This table collects WC results for the band gaps of 12 crystals of space group Cmmm that contain oxygen. I performed the calculations with Quantum ESPRESSO. For the crystal structures, I relied on a prior relaxation performed with PBE. I list the mean atomic mass for reference. It follows from the chemical formula rather than from the calculations.

```
crystal     mean atomic mass (u)  band gap (eV)
LaTaO4                        64          2.327
Hf3GeO8                       61          2.324
ReMoO6                        47          0.000
GeSn3O8                       46          0.470
TaAlO4                        45          1.836
GeSnO4                        43          0.520
Sc2TaNbO8                     41          2.197
YNbO4                         41          2.243
La2ScAl3O9                    37          2.172
ScNbO4                        34          2.090
Ti3GeO8                       29          1.425
TiSiO4                        23          1.056
```

LaTaO4 shows the largest band gap in the table, 2.327 eV, while ReMoO6 shows the smallest, 0.000 eV. The band gap does not follow the mean atomic mass in any clear way here.